Using r2SCAN as implemented in the unnamed plane-wave code, we obtain the c-axis Drude plasma energy, volume per atom and product of resistivity and mean free path of 8 crystals of space group P6/mmm, shown in the table.

```
crystal	c-axis Drude plasma energy (eV)	volume per atom (Å³)	resistivity × mean free path (×10⁻¹⁶ Ω m²)
LaRu2	2.566	22.759	12.91
YSi2	5.272	19.123	7.99
SrGa2Ir3	8.052	17.699	11.12
CaZn5	6.965	17.025	11.82
ZrP2	6.307	16.383	7.11
NbAl2	4.972	16.175	11.37
MgCu2	8.608	14.036	7.34
MoB2	9.095	8.736	5.13
```

Of all crystals listed, LaRu2 shows the largest product of resistivity and mean free path, at 12.91 ×10⁻¹⁶ Ω m², while MoB2 shows the smallest, at 5.13 ×10⁻¹⁶ Ω m². In most cases, the crystal with the higher c-axis Drude plasma energy has the smaller product of resistivity and mean free path. The tendency does not hold for SrGa2Ir3 and ZrP2. With a c-axis Drude plasma energy of 8.052 eV, SrGa2Ir3 exceeds ZrP2 (6.307 eV) in this respect, but its product of resistivity and mean free path of 11.12 ×10⁻¹⁶ Ω m² is larger than that of ZrP2, which is 7.11 ×10⁻¹⁶ Ω m². The comparison of CaZn5 with YSi2 yields another exception. Here CaZn5 shows the higher c-axis Drude plasma energy, 6.965 eV against 5.272 eV, and nonetheless its product of resistivity and mean free path is larger, 11.82 ×10⁻¹⁶ Ω m² against 7.99 ×10⁻¹⁶ Ω m².